**Computed Poisson's ratio and elastic constant C44 for crystals of three elements**

We calculated the Poisson's ratio and elastic constant C44 of 10 crystals of three elements using SevenNet-0+D3(BJ) as implemented in SevenNet 0.13.0. The table below collects the values.

```
crystal       structure  Poisson's ratio  C44 (GPa)
HfSi5N8           F-43m           0.3515     144.30
TaCuO3             R-3c           0.3739      78.10
In2CdO4          spinel           0.3690      51.46
TiNiSi     half-Heusler           0.3782      39.15
TiNiGe     half-Heusler           0.4007      32.19
MgB2F8            P-3m1           0.2054      23.93
CdCS3              R-3c           0.4006      10.73
CaWS4            I4_1/a           0.3707      10.06
In2BiAs           P-4m2           0.3995       9.85
Sc2Br3Cl3            R3           0.2455       3.42
```

No crystal in the table exceeded the elastic constant C44 of HfSi5N8, which came to 144.30 GPa, and none fell below the 3.42 GPa of Sc2Br3Cl3. The Poisson's ratios did not follow the elastic constants C44 in any evident way.